Calculated density, lattice parameter a and band gap of crystals of space group Fm-3m that contain magnesium

The following table holds calculated values. It gives the density, lattice parameter a and band gap for 8 crystals of space group Fm-3m that contain magnesium. The calculations used LDA in VASP. The mean atomic mass is not a result of the calculations. It follows from the formula of each crystal. One should expect LDA to give band gaps somewhat below the measured values.

```
crystal    mean atomic mass (u)  density (g/cm³)  a (Å)  band gap (eV)
Li3Mg                      11.3              1.0   6.71            0.0
MgWPb2O6                   71.9              9.8   7.88            2.3
Mg2ScTaO6                  37.1              5.0   7.87            1.1
Li6MgCl8                   23.3              2.3   9.97            6.1
Mg2HfTiO6                  37.1              5.2   7.78            1.2
Ba2MgWO6                   57.9              7.5   8.00            2.9
Mg6SiTe2C                  44.1              3.6   9.35            0.7
LiMg3                      20.0              1.6   6.89            0.0
```

Li6MgCl8 has the largest lattice parameter a in the table, at 9.97 Å. Li3Mg has the smallest, at 6.71 Å. Crystals with a larger lattice parameter a mostly have a larger band gap as well. Mg6SiTe2C and MgWPb2O6 go against this tendency. The lattice parameter a of Mg6SiTe2C is larger, at 9.35 Å against 7.88 Å. Yet its band gap is smaller, at 0.7 eV against 2.3 eV.